**Summary: c-axis phonon-limited resistivity at 300 K, minimum optical phonon frequency and Fermi velocity of crystals that contain gallium**

For 13 crystals that contain gallium I computed the c-axis phonon-limited resistivity at 300 K, minimum optical phonon frequency and Fermi velocity with PBEsol in the unnamed plane-wave code. The table gives the results.

| crystal | c-axis phonon-limited resistivity at 300 K (μΩ cm) | min. optical phonon at Γ (cm⁻¹) | mean Fermi velocity (×10⁵ m/s) |
|---|---|---|---|
| NbGaCo2 (P4/mmm) | 14.3 | 148.66 | 3.91 |
| AlGaRu2 (P4/mmm) | 8.6 | 146.05 | 4.55 |
| Ti2GaCu (I4/mmm) | 32.7 | 144.79 | 3.19 |
| Ti2GaC (R-3m) | 38.8 | 132.10 | 4.28 |
| Hf2GaC (R-3m) | 41.8 | 117.82 | 6.10 |
| Ta2GaC (R3m) | 62.4 | 110.71 | 5.44 |
| TiGa2Ag (P4/mmm) | 10.8 | 110.59 | 4.87 |
| GaNiCu (P3m1) | 7.9 | 106.42 | 4.78 |
| AlGaIr2 (P4/mmm) | 9.6 | 90.97 | 3.47 |
| NbGa3 (I4/mmm) | 23.0 | 89.05 | 3.50 |
| GaAg (WC type) | 9.2 | 84.14 | 11.72 |
| LaAlGa (P-6m2) | 80.1 | 79.14 | 4.06 |
| Sc2ZnGa (P4/mmm) | 23.0 | 58.72 | 3.42 |

Knowing the c-axis phonon-limited resistivity at 300 K of a crystal here says little about its Fermi velocity. LaAlGa has the highest c-axis phonon-limited resistivity at 300 K in the table (80.1 μΩ cm), and GaNiCu has the lowest c-axis phonon-limited resistivity at 300 K (7.9 μΩ cm). Split by whether they contain carbon, the crystals give mean c-axis phonon-limited resistivities at 300 K of 47.7 μΩ cm (the 3 that do) and 21.9 μΩ cm (the rest).